Table: mean nearest-neighbour distance and formation energy of crystals that contain niobium

For 16 crystals that contain niobium, the mean nearest-neighbour distance and formation energy were calculated with rev-vdW-DF2 in VASP 6.6.1. The results are given below. The column for mean atomic mass is derived from the formula of each crystal and involves no calculation.

\begin{tabular}{lrrr}
\hline
crystal & mean nearest-neighbour distance (Å) & mean atomic mass (u) & formation energy (eV/atom) \\
\hline
NbReTe4 (P-6m2) & 2.75 & 131.59 & -0.13 \\
TaNbTe4 (P-6m2) & 2.80 & 130.71 & -0.37 \\
Nb2W2Te7Se (Pm) & 2.73 & 127.14 & -0.31 \\
NbReTe2Se2 (P-6m2) & 2.67 & 115.38 & -0.24 \\
NbPtSe4 (P2\_1/m) & 2.54 & 100.64 & -0.57 \\
TiNbW2Se8 (Pmm2) & 2.55 & 95.02 & -0.72 \\
ZrHfNb2Se8 (P2/m) & 2.63 & 90.61 & -1.07 \\
NbSnSe4 (C2/m) & 2.64 & 87.92 & -0.55 \\
NbReSe2S2 (P3m1) & 2.48 & 83.53 & -0.66 \\
Nb4Te2Se3S3 (P3m1) & 2.59 & 79.99 & -0.86 \\
NbW3SeS7 (Cm) & 2.43 & 78.98 & -0.98 \\
NbReWMoS8 (Pmm2) & 2.41 & 67.95 & -0.93 \\
NbWS4 (P-6m2) & 2.45 & 67.50 & -1.08 \\
NbCrSe2S2 (P3m1) & 2.43 & 61.16 & -0.80 \\
Nb2PdS6 (C2/m) & 2.41 & 53.84 & -0.98 \\
NbSi3SnC3 (P3m1) & 2.03 & 41.49 & 0.07 \\
\hline
\end{tabular}

The mean nearest-neighbour distance ranges from 2.03 Å for NbSi3SnC3 to 2.80 Å for TaNbTe4. Crystals with a larger mean nearest-neighbour distance tend to have a higher mean atomic mass as well, though not without exception. NbSnSe4 is an exception to this: its mean nearest-neighbour distance is larger than that of NbPtSe4 (2.64 Å against 2.54 Å), yet its mean atomic mass is lower (87.92 u against 100.64 u). A further case concerns NbCrSe2S2 and NbReWMoS8. Here NbCrSe2S2 has the larger mean nearest-neighbour distance, 2.43 Å against 2.41 Å for NbReWMoS8, and its mean atomic mass (61.16 u) is still lower than that of NbReWMoS8 (67.95 u). Calculations of this kind do not show whether all of these crystals can be made. Some of them exist only on paper.